Lattice parameter c, mean nearest-neighbour distance and formation energy of crystals of space group Cc that contain sulfur

For this part of the report we calculated the lattice parameter c, mean nearest-neighbour distance and formation energy of 12 crystals of space group Cc that contain sulfur using SevenNet-0 in SevenNet 0.13.0, and the results are collected in the table.

| crystal | c (Å) | mean nearest-neighbour distance (Å) | formation energy (eV/atom) |
|---|---|---|---|
| LiNbSO2 | 6.018 | 2.0049 | -1.939 |
| Cu2GeS3 | 6.535 | 2.2670 | -0.330 |
| Li2GeS3 | 6.505 | 2.2820 | -0.900 |
| AlCuSeS | 6.600 | 2.3249 | -0.729 |
| GaCdCuS3 | 6.812 | 2.3381 | -0.579 |
| GaCuSeS | 6.690 | 2.3408 | -0.530 |
| Al2TeSeS | 7.321 | 2.3817 | -0.856 |
| AlGaTeSeS | 7.413 | 2.3922 | -0.704 |
| InCuSeS | 7.006 | 2.3996 | -0.467 |
| Ga2TeSeS | 7.355 | 2.4089 | -0.565 |
| Cd2SeS | 8.222 | 2.6036 | -0.632 |
| Cd3Se2S | 7.491 | 2.6141 | -0.633 |

Cd2SeS comes out with the largest lattice parameter c in the table, 8.222 Å, while LiNbSO2 has the smallest, 6.018 Å. Most of the time, the crystals whose mean nearest-neighbour distance is larger are also the ones whose lattice parameter c is larger. One case that goes against this is Li2GeS3 compared with Cu2GeS3. With a mean nearest-neighbour distance of 2.2820 Å against 2.2670 Å, Li2GeS3 has the larger mean nearest-neighbour distance, but its lattice parameter c of 6.505 Å is smaller than the 6.535 Å of Cu2GeS3. In AlCuSeS 6.600 Å, GaCuSeS 6.690 Å, InCuSeS 7.006 Å, only one element is replaced, each time by the one below it in the same group, and the lattice parameter c keeps rising.